**Calculated Fermi velocity and density of states near the Fermi level of crystals that contain scandium**

For 13 crystals that contain scandium, I computed the Fermi velocity and density of states near the Fermi level with VASP at the SCAN level, and the results are collected in the following table. I took the structures from an earlier relaxation with PBEsol. The mean atomic mass is fixed by the formula of each crystal and is therefore not a calculated result.

```
crystal	structure	mean atomic mass (u)	mean Fermi velocity (×10⁵ m/s)	DOS within 0.2 eV of the Fermi level (states/eV per atom)
ScNbGa2	Pmmm	69	4.480	0.54
Sc2ZnAl	P4/mmm	46	3.711	0.57
YScTe2	R-3m	97	5.739	0.63
LuScTe2	R-3m	119	5.820	0.63
ScCrGa2	P4/mmm	59	3.094	0.70
ScTaGa2	Pmmm	91	4.581	0.55
ScIn3	Cu3Au type	97	6.194	0.45
ScBi	rock salt	127	6.874	0.17
ScTe	NiAs type	86	3.811	0.68
DyScTe2	R-3m	116	2.505	1.08
ScZrTaV	Pmm2	92	3.318	0.98
ScVGa2	Pmmm	59	3.265	0.59
ScZrGa2	Pmmm	69	3.691	0.76
```

At 1.08 states/eV per atom, the density of states near the Fermi level of DyScTe2 is the highest in the set. The lowest density of states near the Fermi level belongs to ScBi, with 0.17 states/eV per atom. Crystals with a higher density of states near the Fermi level mostly have a lower Fermi velocity. Compared with ScNbGa2, LuScTe2 has a higher density of states near the Fermi level, 0.63 states/eV per atom against 0.54 states/eV per atom. Its Fermi velocity, however, is higher: 5.820 ×10⁵ m/s for LuScTe2 and 4.480 ×10⁵ m/s for ScNbGa2. The series ScVGa2 0.59 states/eV per atom, ScNbGa2 0.54 states/eV per atom, ScTaGa2 0.55 states/eV per atom differs in one element only, taken from successive rows of one group. The density of states near the Fermi level rises at some steps and falls at others.